Listed here are 9 films that contain phosphorus together with their work function and surface energy. The values were computed with PBEsol in VASP.

| crystal | crystal structure | film | work function (eV) | surface energy (J/m²) |
|---|---|---|---|---|
| Ca4SbPO(100) | I4mm | 6.8 Å | 3.392 | 0.926 |
| BeSiP2(11-20) | R3m | 5.4 Å | 5.570 | 1.110 |
| GaP(0001) | R-3m | 12.7 Å | 4.486 | 1.566 |
| MoP2(010) | Cmc2_1 | 11.2 Å | 4.832 | 1.571 |
| ZrNiP2(100) | P4/nmm | 3.6 Å | 4.545 | 1.687 |
| LuNiP(110) | half-Heusler | 10.2 Å | 3.546 | 1.700 |
| TaAsP(100) | C2/m | 11.9 Å | 4.741 | 1.806 |
| Ta2As3P(010) | Cm | 8.3 Å | 4.652 | 1.945 |
| ZrMoP(10-10) | P-62m | 6.0 Å | 3.877 | 2.461 |

In this table the surface energy and the work function show no clear relation. Of all entries, BeSiP2(11-20) has the largest work function (5.570 eV) and Ca4SbPO(100) the smallest (3.392 eV). A nearly equal surface energy (1.687 J/m² for ZrNiP2(100), 1.700 J/m² for LuNiP(110)) does not bring an equal work function here: the values are 4.545 eV and 3.546 eV.